The table lists 11 crystals of space group Amm2 that contain silver with their density and formation energy. All values were calculated with PBE in the unnamed plane-wave code.

```
crystal,density (g/cm³),formation energy (eV/atom)
Co9Ag,9.16,0.139
Ag3Sn4,8.02,0.065
Ga4Ag3,7.74,0.025
Al4Ag3,5.90,0.014
In4Ag3,8.19,0.003
Ag3Au3Sn2,12.21,-0.052
TiAl2CoAg2,6.82,-0.106
Na12CuAgHg2O8,3.61,-0.997
Na12In2CuAgO8,2.99,-1.048
Na12CuAgAu2O8,3.66,-1.081
Li4AgAuF10,3.62,-1.974
```

The largest value of the formation energy is 0.139 eV/atom, for Co9Ag. The smallest is −1.974 eV/atom, for Li4AgAuF10. A higher density tends to go with a higher formation energy. The rule does not hold for every pair.

Against the trend, the formation energy of Ag3Au3Sn2 is lower than that of Ag3Sn4, at −0.052 eV/atom against 0.065 eV/atom. This holds although the density of Ag3Au3Sn2 is higher, at 12.21 g/cm³ against 8.02 g/cm³. Split the table by whether the crystals contain oxygen. The 3 that do have a mean formation energy of −1.042 eV/atom. The others average −0.236 eV/atom. The density is almost equal for Na12CuAgAu2O8 (3.66 g/cm³) and Li4AgAuF10 (3.62 g/cm³). The formation energy is −1.081 eV/atom for Na12CuAgAu2O8 and −1.974 eV/atom for Li4AgAuF10.